For 8 crystals that contain copper, the table gives the formation energy and mean nearest-neighbour distance as RPBE calculations in VASP yield them. We derive the mean atomic mass from the formula rather than from the calculations.

```
crystal,formation energy (eV/atom),mean atomic mass (u),mean nearest-neighbour distance (Å)
Al6CuIr (P-6m2),-0.294,52,2.5226
AlNiCu2 (F-43m),-0.260,53,2.5306
CuPdSn2 (Pnnm),-0.255,102,2.7319
NiCu6Pt (Fm-3m),-0.055,79,2.6244
Cu2Te (C2/c),0.052,85,2.5450
Co3Cu (Cu3Au type),0.120,60,2.5364
AlCu2Mo (F-43m),0.169,63,2.6430
CoCu3 (Cu3Au type),0.178,62,2.5845
```

The mean nearest-neighbour distance ranges from 2.5226 Å for Al6CuIr to 2.7319 Å for CuPdSn2. A larger mean nearest-neighbour distance usually goes with a higher mean atomic mass, although the trend is not strict. AlCu2Mo and Cu2Te run against this trend: AlCu2Mo has the larger mean nearest-neighbour distance (2.6430 Å against 2.5450 Å), yet its mean atomic mass is lower, 63 u against 85 u.